**Density of states near the Fermi level and substitution energy of point defects in crystals that contain gold**

For 14 point defects in crystals that contain gold, I computed the density of states near the Fermi level and substitution energy with GPAW at the PBEsol level, and the results are collected in the following table.

```
crystal     crystal structure                      defect  DOS within 0.4 eV of the Fermi level (states/eV per atom)  substitution energy (eV)
Al2CuAu                P2_1/m  Cd-doped, cell of 32 atoms                                                      0.232                     1.097
SrAuSi3                  I4mm  Ag-doped, cell of 25 atoms                                                      0.269                     0.874
Au5Sb                     R32  Bi-doped, cell of 24 atoms                                                      0.285                     0.088
AgAu                     R-3m  In-doped, cell of 32 atoms                                                      0.290                    −0.321
Li2GaAu                 F-43m  Al-doped, cell of 32 atoms                                                      0.304                     0.021
CuAu3              Cu3Au type  Pt-doped, cell of 32 atoms                                                      0.310                     0.360
Au2PbP2                  Cmcm  Cd-doped, cell of 30 atoms                                                      0.312                     0.472
LuInAu2               Heusler  Pb-doped, cell of 32 atoms                                                      0.348                     0.631
ScAuSi                  P-6m2  In-doped, cell of 24 atoms                                                      0.388                     1.960
AuSb2                    Pa-3  Bi-doped, cell of 24 atoms                                                      0.407                     0.102
AlNi2AuSb2                R3m  Sn-doped, cell of 24 atoms                                                      0.411                    −0.046
Au                        bcc  Mn-doped, cell of 32 atoms                                                      0.474                     2.128
LaAu                     Cmcm   K-doped, cell of 24 atoms                                                      0.808                     1.595
Ti3Au                   Pm-3n  Pt-doped, cell of 32 atoms                                                      1.100                    −0.995
```

Sorting the crystals by substitution energy does not bring their densities of states near the Fermi level into any recognizable pattern. At 1.100 states/eV per atom, the density of states near the Fermi level of Pt-doped Ti3Au is the highest in the set. The lowest density of states near the Fermi level belongs to Cd-doped Al2CuAu, with 0.232 states/eV per atom. The defects are neutral, and their energies refer to atoms exchanged with the pure elements.